Calculations with SevenNet-l3i5 in SevenNet 0.13.0 gave the substitution energy and distance to the site's neighbours shown here. The set covers 10 lead-doped crystals.

<table>
<tr><th>crystal</th><th>crystal structure</th><th>defect</th><th>substitution energy (eV)</th><th>mean distance to neighbours (Å)</th></tr>
<tr><td>Cs3Sb2Br9</td><td>P-3m1</td><td>Pb-doped, cell of 28 atoms</td><td>-0.23</td><td>3.002</td></tr>
<tr><td>Y3Sc2AlN6</td><td>P3m1</td><td>Pb-doped, cell of 36 atoms</td><td>6.10</td><td>2.409</td></tr>
<tr><td>AlInAs2</td><td>P-4m2</td><td>Pb-doped, cell of 32 atoms</td><td>0.82</td><td>2.791</td></tr>
<tr><td>ScN</td><td>rock salt</td><td>Pb-doped, cell of 32 atoms</td><td>6.71</td><td>2.348</td></tr>
<tr><td>SrCu2Sb2</td><td>Cmme</td><td>Pb-doped, cell of 30 atoms</td><td>0.65</td><td>2.860</td></tr>
<tr><td>TiAlNi2</td><td>Heusler</td><td>Pb-doped, cell of 32 atoms</td><td>2.02</td><td>2.713</td></tr>
<tr><td>GaCuTe2</td><td>I-42d</td><td>Pb-doped, +2% biaxial strain in the (001) plane, cell of 32 atoms</td><td>0.49</td><td>3.029</td></tr>
<tr><td>Al5Cu</td><td>P-3m1</td><td>Pb-doped, cell of 24 atoms</td><td>1.41</td><td>2.908</td></tr>
<tr><td>In4AsP3</td><td>Cm</td><td>Pb-doped, cell of 32 atoms</td><td>0.83</td><td>2.733</td></tr>
<tr><td>NbAlRu2</td><td>Heusler</td><td>Pb-doped, cell of 32 atoms</td><td>3.40</td><td>2.794</td></tr>
</table>

Of all entries, Pb-doped GaCuTe2 shows the largest distance to the site's neighbours, 3.029 Å. At the other end is Pb-doped ScN, with 2.348 Å. A higher substitution energy usually goes with a smaller distance to the site's neighbours in this table. The trend fails for Pb-doped Al5Cu against Pb-doped AlInAs2. Substitution energy: 1.41 eV and 0.82 eV. Distance to the site's neighbours: 2.908 Å and 2.791 Å. The distance to the site's neighbours of Pb-doped Al5Cu is larger despite the higher substitution energy. Group 1: the 3 crystals that contain copper, mean distance to the site's neighbours 2.932 Å. Group 2: all others, mean distance to the site's neighbours 2.684 Å. Neutral defects only. The reference for exchanged atoms is the pure elements.